Crystals of space group Cmme: lattice parameter b, Poisson's ratio and longitudinal speed of sound

This table contains 15 crystals of space group Cmme. Their lattice parameter b, Poisson's ratio and longitudinal speed of sound were not taken from experiment but calculated with PET-OMat-S in UPET.

| crystal | b (Å) | Poisson's ratio | longitudinal speed of sound (km/s) |
|---|---|---|---|
| LiSbSe2 | 11.509 | 0.27 | 3.979 |
| ScGeSbSe4 | 11.073 | 0.26 | 4.190 |
| HfCoNiSi2 | 9.752 | 0.30 | 5.732 |
| HfCoRuSi2 | 9.488 | 0.31 | 5.716 |
| WMoSi4 | 7.873 | 0.20 | 7.271 |
| HfCoIrSi2 | 9.699 | 0.30 | 5.342 |
| Al2CuRu | 8.186 | 0.34 | 5.911 |
| VMoSi4 | 7.841 | 0.20 | 8.297 |
| MnFeCo | 12.053 | 0.25 | 5.365 |
| Al2CoCu | 7.910 | 0.28 | 6.446 |
| ScGeBiTe4 | 12.175 | 0.28 | 3.454 |
| Mg3SbAs | 9.481 | 0.27 | 4.673 |
| VMoGe4 | 8.306 | 0.20 | 6.049 |
| HfCoPdSi2 | 10.103 | 0.32 | 5.388 |
| ScGeSbS4 | 10.648 | 0.27 | 5.229 |

From these values, no systematic dependence of the Poisson's ratio on the longitudinal speed of sound can be identified. MnFeCo and HfCoPdSi2 have nearly the same longitudinal speed of sound (5.365 km/s and 5.388 km/s), but clearly different values of the Poisson's ratio (0.25 and 0.32). Of the crystals listed, 3 contain molybdenum. Their mean Poisson's ratio is 0.20, against 0.29 for the remaining entries.